# Minimum direct gaps of crystals of three elements

Listed here are 12 crystals of three elements together with their minimum direct gaps. The values come from optB88-vdW calculations run in SIESTA. The crystal structures had been relaxed with LDA before these calculations. The mean atomic mass is not a result of the calculations. It follows directly from the formula.

| crystal | structure | mean atomic mass (u) | minimum direct gap (eV) |
|---|---|---|---|
| GaAlAs2 | Cm | 62 | 1.29 |
| GaBP2 | R3m | 36 | 1.41 |
| ZnIn2O4 | spinel | 51 | 1.52 |
| GaIn3O6 | R3 | 51 | 1.65 |
| ZnGa2O4 | spinel | 38 | 3.06 |
| SiGeO4 | P-42_1m | 27 | 3.13 |
| Sc2ZnO4 | spinel | 31 | 3.22 |
| Si3Ge3N8 | R3 | 30 | 3.30 |
| Si2GeN4 | Pm | 26 | 4.05 |
| ZnAl2O4 | spinel | 26 | 4.48 |
| Sc3GaO6 | R3 | 30 | 4.51 |
| Al3GaO6 | R3 | 25 | 5.27 |

On the whole, the minimum direct gap and the mean atomic mass move in opposite directions: a larger minimum direct gap mostly goes with a lower mean atomic mass. Compare GaIn3O6 with GaBP2: the minimum direct gap is 1.65 eV for GaIn3O6 and 1.41 eV for GaBP2, so GaIn3O6 has the larger minimum direct gap. Its mean atomic mass, however, is higher, 51 u against 36 u. Replacing one element by the next in its group lowers the minimum direct gap every time in this series: ZnAl2O4 4.48 eV, ZnGa2O4 3.06 eV, ZnIn2O4 1.52 eV. Of all entries, GaAlAs2 shows the smallest minimum direct gap, 1.29 eV, while Al3GaO6 shows the largest, 5.27 eV.